# The maximum shift of a host atom and density of states near the Fermi level of yttrium vacancies

Using Quantum ESPRESSO 7.5 with PBEsol, the maximum shift of a host atom and density of states near the Fermi level were calculated for 8 yttrium vacancies, and the table below gives the values.

| crystal | crystal structure | defect | max. shift of a host atom (Å) | DOS within 0.4 eV of the Fermi level (states/eV per atom) |
|---|---|---|---|---|
| YRh2 | cubic Laves | Y vacancy, cell of 23 atoms | 0.420 | 0.777 |
| Sr2Y2P2C | P-6m2 | Y vacancy (3-fold site), cell of 27 atoms | 0.297 | 0.375 |
| LaYB4C4 | P4/m | Y vacancy, cell of 39 atoms | 0.068 | 0.139 |
| YIn3N4 | Pm-3m | Y vacancy, cell of 31 atoms | 0.065 | 0.567 |
| YSe | rock salt | Y vacancy, cell of 31 atoms | 0.060 | 0.441 |
| YSc | WC type | Y vacancy, −2.4% biaxial strain in the (0001) plane, cell of 35 atoms | 0.049 | 1.721 |
| YSb | rock salt | Y vacancy, cell of 31 atoms | 0.043 | 0.292 |
| YNi2Si2 | I4/mmm | Y vacancy, cell of 24 atoms | 0.041 | 0.637 |

As far as this table shows, the density of states near the Fermi level cannot be told from the maximum shift of a host atom. The Y vacancy in YRh2 has the largest maximum shift of a host atom in the table, 0.420 Å, and the Y vacancy in YNi2Si2 the smallest maximum shift of a host atom, 0.041 Å.